Listed here are 8 crystals that contain hafnium with their band gaps. The values were calculated with PW91, using Quantum ESPRESSO 7.5. The geometries were taken from an earlier relaxation with PBEsol. The mean atomic mass is not a calculated result but follows directly from the formula.

```
crystal    structure  mean atomic mass (u)  band gap (eV)
ZrHf9          P-6m2                 169.8            0.0
ZrHf            R-3m                 134.9            0.0
Hf2N          rutile                 123.7            0.0
ZrHfSe4       P4/nbm                  97.6            0.4
ZrHfS4        P4/nbm                  66.3            0.8
HfNb2MoN4       P2/m                  64.5            0.0
Hf2TiSnO8       Immm                  54.3            2.0
ZrHf2TiO8      P-4m2                  52.0            2.4
```

On the whole, the band gap is smaller where the mean atomic mass is higher. One exception is ZrHfSe4: its mean atomic mass of 97.6 u is higher than the 64.5 u of HfNb2MoN4, but its band gap, 0.4 eV, is larger than that of HfNb2MoN4, 0.0 eV.